This table covers 11 single layers. For each of them it gives the band gap and effective electron mass. The values come from PBEsol calculations run in FLEUR. The calculations used structures relaxed earlier with r2SCAN.

| crystal | band gap (eV) | electron mass (mₑ) |
|---|---|---|
| AlCl3 | 5.6 | 1.276 |
| CaI2 | 3.8 | 0.641 |
| CdI2 | 2.4 | 0.475 |
| CdCl2 | 3.9 | 0.460 |
| BaIn2Te4 | 0.6 | 0.308 |
| PbI2 | 2.4 | 0.266 |
| GaInS2 | 1.8 | 0.210 |
| GaInSe2 | 1.5 | 0.153 |
| GaInTe2 | 1.3 | 0.121 |
| BaBi2Te4 | 1.0 | 0.108 |
| BaSb2Te4 | 0.7 | 0.107 |

Sorted by effective electron mass, the table starts with BaSb2Te4 at 0.107 mₑ. It ends with AlCl3 at 1.276 mₑ. Where the effective electron mass is larger, the band gap is mostly larger too.

BaIn2Te4 does not fit this pattern when set beside GaInSe2. Its effective electron mass is larger, 0.308 mₑ against 0.153 mₑ. Its band gap is smaller, 0.6 eV against 1.5 eV. The mean effective electron mass is 0.161 mₑ for the 4 crystals that contain tellurium. For the rest it is 0.497 mₑ.